Calculations with HSE03 in VASP give the ionisation energy and minimum direct gap of the 12 films with (110) faces shown in the table. All structures had been relaxed with r2SCAN before these calculations were made.

| crystal | crystal structure | film | ionisation energy (eV) | minimum direct gap (eV) |
|---|---|---|---|---|
| Si2GeC(110) | I-42d | 8.8 Å | 4.943 | 0.563 |
| ZrCoBi(110) | half-Heusler | 4.4 Å | 4.043 | 0.784 |
| Sn4PbSe5(110) | I4/mmm | 12.0 Å | 4.286 | 0.914 |
| ZnSnSb2(110) | I-42d | 8.9 Å | 4.772 | 0.999 |
| ZnO(110) | rock salt | 9.1 Å | 5.993 | 1.304 |
| ZrSnS4(110) | Imma | 10.3 Å | 6.680 | 1.766 |
| InSb(110) | zinc blende | 4.6 Å | 5.091 | 1.793 |
| BAs(110) | zinc blende | 8.5 Å | 5.566 | 1.896 |
| AlP(110) | zinc blende | 13.5 Å | 6.064 | 1.956 |
| BSb(110) | zinc blende | 3.7 Å | 5.241 | 2.181 |
| CuInS2(110) | I-42d | 3.9 Å | 5.947 | 2.250 |
| TlPbI3(110) | Cmcm | 17.5 Å | 6.385 | 2.895 |

As a rule, though not without exception, a crystal with a larger minimum direct gap also has a higher ionisation energy. The trend does not hold for every pair. BSb(110) has the larger minimum direct gap (2.181 eV against 1.766 eV), yet its ionisation energy is lower than that of ZrSnS4(110) (5.241 eV against 6.680 eV). The minimum direct gap ranges from 0.563 eV for Si2GeC(110) to 2.895 eV for TlPbI3(110).